Volume per atom and effective hole mass for a set of crystals that contain gallium

This table holds the volume per atom and effective hole mass that I calculated for 10 crystals that contain gallium. The calculations were done with r2SCAN in VASP.

```
crystal	structure	volume per atom (Å³)	hole mass (mₑ)
Ga5As2P3	C2	21.178	0.2
Ga3InP4	I-42m	21.504	0.2
AlGa4AsP4	Cm	20.751	0.2
AlGa2InP4	Amm2	21.574	0.3
Al2GaInP4	R3m	21.668	0.3
Al2Ga2InP5	R3m	21.388	0.3
YScGaN3	Imm2	11.993	0.5
Al2Ga3InN6	R3	11.680	0.6
GaInO3	R-3	11.201	1.8
MgZnGa2In2O8	Pm	11.691	1.8
```

Crystals with a larger effective hole mass mostly have a smaller volume per atom. An exception is AlGa2InP4: its effective hole mass (0.3 mₑ) is larger than that of Ga5As2P3 (0.2 mₑ), yet its volume per atom (21.574 Å³) is larger than that of Ga5As2P3 (21.178 Å³). I record a further deviation for Al2GaInP4 relative to AlGa4AsP4: the effective hole mass of Al2GaInP4 (0.3 mₑ) is larger than that of AlGa4AsP4 (0.2 mₑ), whereas the volume per atom of Al2GaInP4 (21.668 Å³) is larger than that of AlGa4AsP4 (20.751 Å³).